Calculations with LDA in VASP 6.6.1 provided the density of states near the Fermi level and maximum atomic spin moment of 6 point defects in crystals that contain tellurium, which are presented in the following table. Prior to these calculations, all structures were relaxed with PBE+D3(BJ).

```
crystal,crystal structure,defect,DOS within 0.4 eV of the Fermi level (states/eV per atom),max. spin moment of an atom (μB)
HfTe2,CdI2 type,"V-doped, cell of 27 atoms",0.42,0.001
VMoTeS3,P3m1,"In-doped, cell of 24 atoms",0.63,0.009
V2TeSeS2,P3m1,25% In,0.72,0.581
VMoTe2S2,P3m1,"V-on-Mo antisite, cell of 24 atoms",0.56,0.595
TiWTe2S2,P-6m2,25% Cl,0.50,0.631
VWTe2S2,P3m1,"Bi-doped, cell of 24 atoms",0.45,0.755
```

Among the crystals in the table, Bi-doped VWTe2S2 has the largest maximum atomic spin moment, at 0.755 μB, and V-doped HfTe2 has the smallest maximum atomic spin moment, at 0.001 μB. No clear relation between density of states near the Fermi level and maximum atomic spin moment is apparent in this table.